Table of formation energy and volume per atom for crystals of three elements

For 10 crystals of three elements, formation energy and volume per atom were computed at the MACE-MPA-0 level with MACE, as listed below. The mean atomic mass is not a calculated result. It follows from the formula.

| crystal | formation energy (eV/atom) | mean atomic mass (u) | volume per atom (Å³) |
|---|---|---|---|
| SrSnP (P4/nmm) | -0.76 | 79 | 28.86 |
| Zr3Hf2Se10 (I4/mmm) | -1.02 | 95 | 23.66 |
| Cu3SbSe4 (I-42m) | -0.19 | 79 | 23.61 |
| SmGa3Pt (I-4m2) | -0.74 | 111 | 18.76 |
| ScTaPt2 (Amm2) | -0.87 | 154 | 17.48 |
| TaWSi4 (P4/mmm) | -0.38 | 80 | 13.93 |
| In2Ge2O7 (C2/m) | -1.79 | 44 | 13.48 |
| Zr7HfN8 (C2/m) | -1.76 | 58 | 12.17 |
| Hf5InN6 (C2/m) | -1.40 | 91 | 11.86 |
| Hf3GeO8 (Pmm2) | -3.12 | 61 | 11.14 |

The volume per atom is largest for SrSnP at 28.86 Å³ and smallest for Hf3GeO8 at 11.14 Å³. Crystals with a larger volume per atom mostly have a higher formation energy as well.

The trend breaks for Zr3Hf2Se10 and TaWSi4. Although the volume per atom of Zr3Hf2Se10 is larger, at 23.66 Å³ against 13.93 Å³, its formation energy of -1.02 eV/atom is lower than the -0.38 eV/atom of TaWSi4. Likewise, SrSnP has a larger volume per atom than Cu3SbSe4, with 28.86 Å³ against 23.61 Å³, but a lower formation energy, with -0.76 eV/atom against -0.19 eV/atom.